Films that contain tantalum: ionisation energy, electron affinity and band gap

For 10 films that contain tantalum, the ionisation energy, electron affinity and band gap were calculated with PBEsol using VASP, and the results are collected in the table below.

```
crystal	crystal structure	film	ionisation energy (eV)	electron affinity (eV)	band gap (eV)
TaSiC2(11-20)	P3m1	8.0 Å	4.257	4.20	0.0
TiTaO4(110)	I4_1md	9.5 Å	4.674	4.51	0.2
HfTa2O6(11-20)	P-3m1	7.2 Å	4.248	3.98	0.3
Ta2VN5(001)	–	10 Å, V at the surface	5.537	4.61	0.9
SrTaNO2(010)	Pmc2_1	23.0 Å	5.556	4.18	1.4
TaNO(001)	C2/m	6.4 Å	6.062	4.18	1.9
Ba2YTaO6(110)	Fm-3m	6.0 Å	5.030	2.77	2.3
LaMg2TaO6(11-20)	R-3	5.6 Å	5.967	2.52	3.5
LuTaO4(010)	P2/c	16.2 Å	7.714	3.68	4.0
TaAlO4(001)	C2/m	6.1 Å	6.881	2.54	4.3
```

If the crystals are compared in pairs, the one with the larger band gap usually also has the higher ionisation energy. Ba2YTaO6(110) and SrTaNO2(010) go against this tendency. The band gap is larger for Ba2YTaO6(110) (2.3 eV) than for SrTaNO2(010) (1.4 eV), whereas the ionisation energy of Ba2YTaO6(110), 5.030 eV, is lower than that of SrTaNO2(010), 5.556 eV. The ionisation energy ranges from 4.248 eV for HfTa2O6(11-20) to 7.714 eV for LuTaO4(010).